Point defects in crystals that contain niobium, calculated distance to the site's neighbours and density of states near the Fermi level

Listed below are 13 point defects in crystals that contain niobium together with their distance to the site's neighbours and density of states near the Fermi level. All values were calculated with r2SCAN+D3(BJ)-ATM using the unnamed plane-wave code.

```
crystal      crystal structure                      defect  mean distance to neighbours (Å)  DOS within 0.4 eV of the Fermi level (states/eV per atom)
NbMoN2                    Pmm2                       25% C                             2.20                                                       0.23
NbSiC2                    P3m1  Ta-doped, cell of 32 atoms                             2.06                                                       0.24
Hf3TaNb2N6                P3m1                     5.56% S                             2.39                                                       0.30
HfNbCN                     R3m                    7.69% Zr                             2.28                                                       0.31
NbB2                    P6/mmm  Zr-doped, cell of 24 atoms                             2.46                                                       0.31
Zr3HfNb2N6               P-6m2                    16.7% Sn                             2.79                                                       0.31
NbC                  rock salt   P-doped, cell of 54 atoms                             2.42                                                       0.36
Nb3S4                   P6_3/m   N-doped, cell of 28 atoms                             2.37                                                       0.40
Nb2CN                    P-6m2  Cl-doped, cell of 48 atoms                             2.37                                                       0.43
Nb4P3C                    P3m1                     16.7% S                             2.61                                                       0.46
NbS2                 CdI2 type  Se-doped, cell of 27 atoms                             2.60                                                       0.52
TiNbW2Se4S4              P-6m2                      25% Sb                             2.89                                                       0.54
NbRu3               Cu3Au type                    11.1% Zr                             2.78                                                       1.07
```

The largest distance to the site's neighbours in the table is found for TiNbW2Se4S4 with 25% Sb (2.89 Å), the smallest for Ta-doped NbSiC2 (2.06 Å). In general, the density of states near the Fermi level is higher where the distance to the site's neighbours is larger.

This does not hold for every pair. Zr3HfNb2N6 with 16.7% Sn has a larger distance to the site's neighbours than Cl-doped Nb2CN (2.79 Å against 2.37 Å), but a lower density of states near the Fermi level (0.31 states/eV per atom against 0.43 states/eV per atom). Another exception is given by Zr-doped NbB2 and N-doped Nb3S4. The larger distance to the site's neighbours is found for Zr-doped NbB2 (2.46 Å against 2.37 Å), but its density of states near the Fermi level of 0.31 states/eV per atom is lower than the 0.40 states/eV per atom of N-doped Nb3S4. The 5 crystals that contain carbon have a mean distance to the site's neighbours of 2.35 Å, the others one of 2.56 Å.